**Crystals that contain tantalum: calculated Fermi velocity, volume per atom and density of states near the Fermi level**

The table lists the Fermi velocity, volume per atom and density of states near the Fermi level of 15 crystals that contain tantalum, calculated with r2SCAN+rVV10 in VASP.

```
crystal            mean Fermi velocity (×10⁵ m/s)  volume per atom (Å³)  DOS within 0.2 eV of the Fermi level (states/eV per atom)
TaCoRhRu (Pmmm)                             4.010                  13.6                                                      0.823
TaSi2 (I4/mmm)                              8.016                  14.5                                                      0.261
TaAlRu2 (P4/mmm)                            5.011                  14.5                                                      0.202
TiTaRu2 (P4/mmm)                            3.374                  15.0                                                      0.720
TaPd3 (I4/mmm)                              5.635                  15.1                                                      0.333
TaPd2 (Immm)                                5.423                  15.5                                                      0.559
TaSi (Cmmm)                                 8.864                  15.5                                                      0.385
TaMo3 (Fm-3m)                               7.255                  16.1                                                      0.466
TiTaAl2 (Pmmm)                              4.662                  16.2                                                      0.555
TaAu2 (I4/mmm)                              4.215                  17.2                                                      0.607
Ta2Cu (P4/mmm)                              4.788                  17.7                                                      0.577
TaGe2Sb (R3m)                               3.740                  20.6                                                      0.522
TaTeF2 (P4/mmm)                             4.837                  22.0                                                      0.535
Lu2MgTa (Heusler)                           1.854                  23.0                                                      2.260
TaTeS (R3m)                                 2.184                  23.2                                                      0.925
```

Values of the density of states near the Fermi level lie between 0.202 states/eV per atom, for TaAlRu2, and 2.260 states/eV per atom, for Lu2MgTa. A higher Fermi velocity is, in most cases, accompanied by a lower density of states near the Fermi level. The trend does not hold for Ta2Cu and TaGe2Sb. Although the Fermi velocity of Ta2Cu is higher (4.788 ×10⁵ m/s compared with 3.740 ×10⁵ m/s), its density of states near the Fermi level is higher, at 0.577 states/eV per atom against 0.522 states/eV per atom.